Formation energy and mean nearest-neighbour distance for a set of crystals that contain iodine

This table holds calculated formation energy and mean nearest-neighbour distance for 8 crystals that contain iodine. The method is r2SCAN, the program VASP.

```
crystal,formation energy (eV/atom),mean nearest-neighbour distance (Å)
Li6PIO5 (F-43m),-2.32,1.8708
CaZrPI (R3m),-1.26,2.7957
CsGeIBr2 (Amm2),-1.26,2.9071
Ba2HI2F (P-4m2),-2.41,2.9955
Bi2Se2IBr (Pmn2_1),-0.62,2.8603
K2SnI6 (Fm-3m),-1.11,3.1464
Cu4I3Cl (P-43m),-0.36,2.4651
Rb2TeI6 (Fm-3m),-1.05,3.2178
```

Cu4I3Cl has the highest formation energy, −0.36 eV/atom, and Ba2HI2F the lowest, −2.41 eV/atom. Here the formation energy says little about the mean nearest-neighbour distance.